## Point defects in crystals that contain selenium: outward shift of the neighbours and maximum shift of a host atom

The following table covers 9 point defects in crystals that contain selenium. The outward shift of the neighbours and maximum shift of a host atom given there were calculated in UPET with PET-MAD-S 1.6+D3(BJ).

<table>
<tr><th>crystal</th><th>crystal structure</th><th>defect</th><th>mean outward shift of neighbours (Å)</th><th>max. shift of a host atom (Å)</th></tr>
<tr><td>WMoSe4</td><td>P-6m2</td><td>Se vacancy (next to 3 W), cell of 23 atoms</td><td>−0.1</td><td>0.095</td></tr>
<tr><td>Sb4Te3Se3</td><td>C2/m</td><td>Se-on-Te antisite (6-fold site), cell of 30 atoms</td><td>−0.1</td><td>0.113</td></tr>
<tr><td>W4SeS7</td><td>–</td><td>S vacancy (site 2 of 3), sheet, cell of 35 atoms</td><td>0.0</td><td>0.087</td></tr>
<tr><td>ZrSnSe4</td><td>P-3m1</td><td>Sn-on-Zr antisite, cell of 24 atoms</td><td>0.0</td><td>0.028</td></tr>
<tr><td>W4Se5S3</td><td>Pm</td><td>S-on-W antisite (site 2 of 4), cell of 24 atoms</td><td>0.1</td><td>0.115</td></tr>
<tr><td>W2Se3S</td><td>Pmn2_1</td><td>S-on-W antisite (next to 6 Se), cell of 24 atoms</td><td>0.1</td><td>0.157</td></tr>
<tr><td>WMoSe2S2</td><td>P3m1</td><td>Se vacancy (site 1 of 4), cell of 35 atoms</td><td>0.1</td><td>0.145</td></tr>
<tr><td>Bi2Se3</td><td>Pnma</td><td>Se vacancy (site 2 of 3), cell of 39 atoms</td><td>0.2</td><td>0.279</td></tr>
<tr><td>GeSn2Se6</td><td>P-31m</td><td>Se vacancy, cell of 26 atoms</td><td>0.3</td><td>0.294</td></tr>
</table>

In the table, the Se vacancy in GeSn2Se6 has the largest maximum shift of a host atom and the Sn-on-Zr antisite in ZrSnSe4 the smallest maximum shift of a host atom, with values of 0.294 Å and 0.028 Å respectively. The maximum shift of a host atom and the outward shift of the neighbours tend to rise together: crystals with a larger maximum shift of a host atom mostly show a larger outward shift of the neighbours. For the Se vacancy in WMoSe4 and the Sn-on-Zr antisite in ZrSnSe4 the tendency is reversed. The maximum shift of a host atom is 0.095 Å for the Se vacancy in WMoSe4 and 0.028 Å for the Sn-on-Zr antisite in ZrSnSe4, while the outward shift of the neighbours is −0.1 Å and 0.0 Å, so that the outward shift of the neighbours of the Se vacancy in WMoSe4 is smaller despite its larger maximum shift of a host atom. The maximum shift of a host atom is 0.113 Å for the Se-on-Te antisite in Sb4Te3Se3 and 0.115 Å for the S-on-W antisite in W4Se5S3, practically the same. The outward shift of the neighbours, by contrast, is −0.1 Å and 0.1 Å respectively.